**Calculated surface energy, density of states near the Fermi level and work function for films that contain tin**

The table lists the surface energy, density of states near the Fermi level and work function of 8 films that contain tin, calculated with PBEsol in the unnamed code.

| crystal | crystal structure | film | surface energy (J/m²) | DOS within 0.2 eV of the Fermi level (states/eV per atom) | work function (eV) |
|---|---|---|---|---|---|
| In3Sn(010) | Cm | 8.3 Å | 0.3 | 0.27 | 4.17 |
| Mg3Sn(0001) | P6_3/mmc | 10.3 Å | 0.5 | 0.36 | 3.69 |
| Cu3Sn(001) | Pmmn | 9.6 Å | 1.0 | 0.38 | 4.42 |
| IrSn2(111) | fluorite | 3.7 Å | 0.9 | 0.40 | 4.33 |
| Ni3Sn3Bi(010) | Cm | 10.2 Å | 1.1 | 0.59 | 4.47 |
| CoAgSn2(100) | Pmn2_1 | 7.8 Å | 0.7 | 0.74 | 4.11 |
| ScVSn2(100) | Pmn2_1 | 4.2 Å | 1.0 | 0.97 | 4.32 |
| Nb4Sn3(101) | I4/mmm | 3.5 Å | 1.8 | 0.97 | 3.83 |

The density of states near the Fermi level and the surface energy broadly move together: crystals with a higher density of states near the Fermi level generally have a higher surface energy. For CoAgSn2(100) and Cu3Sn(001) the order is different: CoAgSn2(100) has the higher density of states near the Fermi level (0.74 states/eV per atom versus 0.38 states/eV per atom), while its surface energy (0.7 J/m²) is lower than that of Cu3Sn(001) (1.0 J/m²).